This table brings together 13 crystals of space group P2_1/c and reports their band gap, density and mean nearest-neighbour distance, which we compute with PBEsol in the unnamed plane-wave code. Unlike the other columns, the mean atomic mass needs no calculation, since the formula fixes it.

```
crystal    band gap (eV)  density (g/cm³)  mean nearest-neighbour distance (Å)  mean atomic mass (u)
Ag2Te               0.00            8.708                                 2.82                114.45
Sb2Se5              0.50            5.285                                 2.48                 91.20
CdP4                0.16            3.911                                 2.27                 47.26
HgP4                0.43            5.173                                 2.25                 64.90
ZnP4                0.00            3.542                                 2.24                 37.86
Na2PdF4             1.20            3.896                                 2.06                 32.63
ScAl2InO6           2.56            4.763                                 1.84                 30.97
BeAgN               1.10            6.323                                 1.83                 43.63
LiBeN               2.61            1.983                                 1.77                  9.99
Li2SeO4             4.19            2.857                                 1.73                 22.41
SrMgO4              2.70            4.101                                 1.73                 29.32
MgSiO3              4.68            3.192                                 1.70                 20.08
CaBeO4              2.27            3.373                                 1.66                 18.85
```

The mean nearest-neighbour distance and the mean atomic mass mostly rise together in this table. One exception involves Na2PdF4 and BeAgN. Although Na2PdF4 has the larger mean nearest-neighbour distance, with 2.06 Å against 1.83 Å, its mean atomic mass of 32.63 u is lower than that of BeAgN, 43.63 u. We also find the reverse behaviour for LiBeN and MgSiO3: the mean nearest-neighbour distance of LiBeN (1.77 Å) is larger than that of MgSiO3 (1.70 Å), but the mean atomic mass of LiBeN (9.99 u) is lower than that of MgSiO3 (20.08 u). At the top of the range in mean nearest-neighbour distance stands Ag2Te with 2.82 Å. At the bottom stands CaBeO4 with 1.66 Å. Replacing one element by the next in its group moves the mean nearest-neighbour distance up at some steps and down at others: ZnP4 2.24 Å, CdP4 2.27 Å, HgP4 2.25 Å.